Below are 8 crystals of the CdI2 type with their lattice parameter a, elastic constant C13 and elastic constant C11. I computed every value in GPAW 26.7.0 at the PBEsol level.

```
crystal  a (Å)  C13 (GPa)  C11 (GPa)
NaGe2    4.015       16.2         96
BaPb2    4.905       24.0         66
SrPb2    4.798       24.9         65
SrSi2    3.966       34.0        131
Ta2B     3.147      117.0        418
RhRu2    2.667      147.0        631
Ta2C     3.098      149.6        494
IrRu2    2.676      160.6        715
```

The lattice parameter a and the elastic constant C11 tend to run against each other: where the lattice parameter a is larger, the elastic constant C11 is mostly lower. Against this tendency, the elastic constant C11 of BaPb2 (66 GPa) is higher than that of SrPb2 (65 GPa), although BaPb2 has a larger lattice parameter a (4.905 Å against 4.798 Å). I find the largest lattice parameter a for BaPb2 (4.905 Å) and the smallest lattice parameter a for RhRu2 (2.667 Å).